For this part of the report we calculated the ionisation energy, electron affinity and band gap of 11 films that contain indium using PBE+D3(BJ) in SIESTA, and the results are collected in the table. For the crystal structures we relied on a previous relaxation done with PBE.

```
crystal            crystal structure    film  ionisation energy (eV)  electron affinity (eV)  band gap (eV)
Ga4InSb5(11-20)                  R3m   8.9 Å                    4.45                    3.80          0.653
In4SbAs3(11-20)                 P3m1  11.1 Å                    4.71                    4.03          0.677
GaIn2Sb2As(010)                   Cm   9.0 Å                    4.61                    3.72          0.893
InAlN2(100)                   Pna2_1   8.6 Å                    5.15                    4.13          1.024
In5As3P2(11-20)                  R3m   8.6 Å                    4.94                    3.85          1.086
In5As2P3(010)                     Cm   8.6 Å                    4.99                    3.81          1.179
Al4InAs2P3(11-20)                R3m   8.0 Å                    5.33                    4.01          1.328
InAs(110)                zinc blende   4.4 Å                    5.06                    3.41          1.651
MgAlInO4(11-20)                  R3m   6.6 Å                    5.74                    3.96          1.788
AlIn4As3P2(11-20)                R3m   4.2 Å                    5.24                    3.37          1.870
GaInS3(010)                       Cm   7.7 Å                    6.07                    4.08          1.987
```

When we compare the band gap with the ionisation energy, we see that a larger band gap usually comes with a higher ionisation energy. In5As2P3(010) and InAlN2(100) depart from this pattern. The band gap is larger for In5As2P3(010) (1.179 eV) than for InAlN2(100) (1.024 eV), yet the ionisation energy of In5As2P3(010), at 4.99 eV, is lower than the 5.15 eV found for InAlN2(100). On average, the band gap is 0.741 eV for the 3 crystals that contain antimony and 1.489 eV for the rest.